### Table of band gaps for crystals that contain phosphorus

This table holds calculated band gaps for 10 crystals that contain phosphorus. The method is BLYP, and the program is VASP 6.6.1. The geometries come from an earlier relaxation with PBE, not from the method used for the values. The column with the mean atomic mass needs no calculation. The formula fixes it.

| crystal | mean atomic mass (u) | band gap (eV) |
|---|---|---|
| Al6AsPN4 (Cm) | 27 | 2.354 |
| GaPO4 (I-4) | 27 | 4.604 |
| BiSbP2O10 (P-1) | 39 | 1.357 |
| V4P2C (P-62m) | 40 | 0.000 |
| BiSbAsPO10 (P1) | 43 | 1.227 |
| CsMn2P2 (I4/mmm) | 61 | 0.000 |
| Mo4P2C (P-62m) | 65 | 0.000 |
| OsAsP (Pmn2_1) | 99 | 0.748 |
| OsSbP (Pmn2_1) | 114 | 0.373 |
| Cd2BiPTe6 (P31m) | 123 | 0.000 |

Of the crystals here, 3 contain oxygen. The band gap averages 2.396 eV among them and 0.496 eV among the rest. Crystals with a larger band gap mostly have a lower mean atomic mass. OsAsP and V4P2C go against this. OsAsP has the larger band gap, 0.748 eV to 0.000 eV, while its mean atomic mass of 99 u is higher than the 40 u of V4P2C. The band gaps here are from BLYP, which usually underestimates them compared with measurement.